Calculated defect formation energy and maximum shift of a host atom are given for 8 silicon vacancies in crystals that contain carbon, using PET-MAD-S 1.6 as implemented in UPET.

| crystal | crystal structure | defect | defect formation energy (eV) | max. shift of a host atom (Å) |
|---|---|---|---|---|
| Si5Ge2SnC4 | Cm | Si vacancy (site 2 of 5), cell of 23 atoms | 0.18 | 1.823 |
| Si3C | Fmm2 | Si vacancy (next to 1 C), cell of 31 atoms | 0.73 | 0.419 |
| Si5Ge2C | Pm | Si vacancy (site 3 of 5), cell of 31 atoms | 2.03 | 0.630 |
| Si9GeC2 | Cm | Si vacancy (site 9 of 9), cell of 23 atoms | 2.42 | 0.508 |
| Si7Ge6C | Cm | Si vacancy (site 5 of 7), cell of 27 atoms | 2.45 | 0.571 |
| Si15C | Amm2 | Si vacancy (site 8 of 11), cell of 31 atoms | 3.30 | 0.565 |
| WSiC2 | R3m | Si vacancy, cell of 27 atoms | 4.13 | 0.345 |
| TaSiC2 | P3m1 | Si vacancy (site 1 of 2), cell of 31 atoms | 5.84 | 0.214 |

A higher defect formation energy mostly goes with a smaller maximum shift of a host atom, though not in every case. An exception is the Si vacancy in Si7Ge6C, whose defect formation energy of 2.45 eV exceeds that of the Si vacancy in Si3C (0.73 eV), yet whose maximum shift of a host atom (0.571 Å) is larger than that of the Si vacancy in Si3C (0.419 Å). Crystals that contain germanium (4 in total) have a mean defect formation energy of 1.77 eV, against 3.50 eV for the others.